# Comparison of crystals of space group R-3c by calculated formation energy, density and band gap

Listed below are the formation energy, density and band gap of 10 crystals of space group R-3c, as calculated with PBE in CP2K.

```
crystal,formation energy (eV/atom),density (g/cm³),band gap (eV)
HfHgO3,-2.2025,10.7,1.29
HgGeO3,-0.8553,9.3,0.00
MgOsO3,-1.4919,8.2,0.00
LiOsO3,-1.3855,8.1,0.00
LiTaO3,-2.7873,7.2,3.27
Sr3MgPtO6,-2.2327,6.2,2.63
LaScO3,-3.4762,5.7,4.02
YAlO3,-3.3048,5.3,5.07
Mg4PdO6,-1.7228,4.0,1.92
AlBO3,-2.6731,3.5,5.80
```

Across the table, a larger band gap mostly coincides with a lower density. An exception to this tendency is provided by HfHgO3 and MgOsO3: HfHgO3 has the larger band gap of the two (1.29 eV against 0.00 eV), yet its density (10.7 g/cm³) is higher than that of MgOsO3 (8.2 g/cm³). The highest density in the table is found for HfHgO3 (10.7 g/cm³), and the lowest density for AlBO3 (3.5 g/cm³).

Band gaps obtained with PBE usually fall below the measured values. Volumes obtained with PBE usually exceed the measured values slightly. The densities are correspondingly slightly too low.